**The effective electron mass and band gap of crystals of three elements**

I ran PBE calculations in CP2K for 9 crystals of three elements, and the table below gives the effective electron mass and band gap that came out of them. The geometries come from an earlier relaxation with PBEsol, not from these calculations. The mean atomic mass follows from the formula of each crystal and is not one of the calculated results.

```
crystal          mean atomic mass (u)  electron mass (mₑ)  band gap (eV)
Zn2TeS (P-4m2)                     73                0.13           0.99
Ba3MgS4 (Pm-3m)                    71                0.18           0.71
Ga5As4P (R3m)                      68                0.04           0.63
Al2SbAs (P3m1)                     63                0.10           0.31
BaTeO4 (I4_1/a)                    55                0.51           2.80
AlGa4N5 (R3m)                      38                0.19           2.04
MgGeO3 (C2/m)                      29                0.31           2.45
ZnSiO3 (R32)                       28                0.32           3.22
Li4TeO5 (P-1)                      24                0.66           2.73
```

The effective electron mass follows the band gap fairly well, in the sense that crystals whose band gap is larger mostly have a larger effective electron mass too. An example that does not follow the pattern is ZnSiO3, whose band gap of 3.22 eV exceeds the 2.73 eV of Li4TeO5, while the effective electron mass of ZnSiO3 (0.32 mₑ) is smaller than that of Li4TeO5 (0.66 mₑ).